**Crystals that contain arsenic: density, formation energy and volume per atom**

This table collects calculated density, formation energy and volume per atom for 7 crystals that contain arsenic, obtained with MACE-MPA-0+D3(BJ) in MACE 0.3.16.

```
crystal          density (g/cm³)  formation energy (eV/atom)  volume per atom (Å³)
TaAsO4 (Cmmm)               7.20                      -2.153                12.289
SbAsTe2Se (R3m)             6.34                      -0.132                27.826
Ga6SbAs5 (P3m1)             5.31                      -0.265                23.836
Cd2As2O7 (C2/m)             5.18                      -1.421                14.182
CaSbAsO6 (P312)             4.88                      -2.084                12.583
Ga8AsP7 (Cm)                4.29                      -0.401                20.542
RbAsO2 (Pbcm)               4.07                      -1.703                19.640
```

Crystals with a higher formation energy mostly have a larger volume per atom as well. Compared with RbAsO2, Cd2As2O7 has a higher formation energy (-1.421 eV/atom against -1.703 eV/atom) but a smaller volume per atom (14.182 Å³ against 19.640 Å³), which runs against the trend.